### Maximum shift of a host atom and defect formation energy in nitrogen interstitials

The table holds the maximum shift of a host atom and defect formation energy of 6 nitrogen interstitials. All values are my own calculations with r2SCAN+rVV10, run in the unnamed plane-wave code.

```
crystal,crystal structure,defect,max. shift of a host atom (Å),defect formation energy (eV)
Mo,bcc,"N interstitial, cell of 33 atoms",0.35,0.506
ThGa,Pnma,"N interstitial, cell of 33 atoms",0.18,-2.511
Al3NiPt,Cm,"N interstitial, −0.5% biaxial strain in the (11-20) plane, cell of 31 atoms",0.32,0.267
YIr2Si2,I4/mmm,"N interstitial, cell of 26 atoms",0.44,-0.459
BN,zinc blende,"N interstitial, cell of 33 atoms",0.60,11.963
B6PN5,P31m,"N interstitial, cell of 37 atoms",0.59,6.052
```

There is a tendency for the maximum shift of a host atom to be larger in crystals whose defect formation energy is higher, but it does not hold for every pair. An exception I find is the N interstitial in Mo, whose defect formation energy (0.506 eV) is higher than that of the N interstitial in YIr2Si2 (-0.459 eV) while its maximum shift of a host atom (0.35 Å) is smaller than that of the N interstitial in YIr2Si2 (0.44 Å). The N interstitial in BN has the largest maximum shift of a host atom in the table, 0.60 Å, and the N interstitial in ThGa the smallest, 0.18 Å. I treat the defects as neutral and give their energies for atoms exchanged with the pure elements.